**Densities of states near the Fermi level computed for crystals of four elements**

The table lists densities of states near the Fermi level for 15 crystals of four elements, calculated with LAK in VASP 6.6.1. Structures were relaxed beforehand with r2SCAN. The mean atomic mass is derived from the composition alone, not from the calculations.

```
crystal             mean atomic mass (u)  DOS within 0.2 eV of the Fermi level (states/eV per atom)
InCoAgAu (F-43m)                     120                                                       0.33
La2ZnAgSb4 (P-4m2)                   117                                                       0.17
In3CuAg2Sn2 (Pm)                     108                                                       0.38
AlPd6BBi (P-6)                        98                                                       0.29
In2NiCu2Ag3 (R3m)                     92                                                       0.27
Ba2AuSbS4 (Pmmm)                      90                                                       0.19
Ni2Pt2Si3Ge (Pm)                      83                                                       0.25
NiPt2RuSi4 (Pm)                       83                                                       0.33
ZrHf2CN2 (Imm2)                       81                                                       0.24
Ti2Ta2Nb2C3 (C2/m)                    75                                                       0.40
HfTi2MoSi4 (Pmmm)                     60                                                       0.49
Al2Co4Si3Ge (Cm)                      45                                                       0.30
AlInCo4B4 (Cmmm)                      42                                                       0.52
ScAlGeO (R-3m)                        40                                                       0.10
AlB3SbN3 (Cm)                         28                                                       0.09
```

The density of states near the Fermi level is highest for AlInCo4B4 at 0.52 states/eV per atom and lowest for AlB3SbN3 at 0.09 states/eV per atom. In this set, mean atomic mass shows no clear dependence on density of states near the Fermi level. Averaged over the 3 crystals that contain antimony, the density of states near the Fermi level is 0.15 states/eV per atom. The remaining entries average 0.33 states/eV per atom.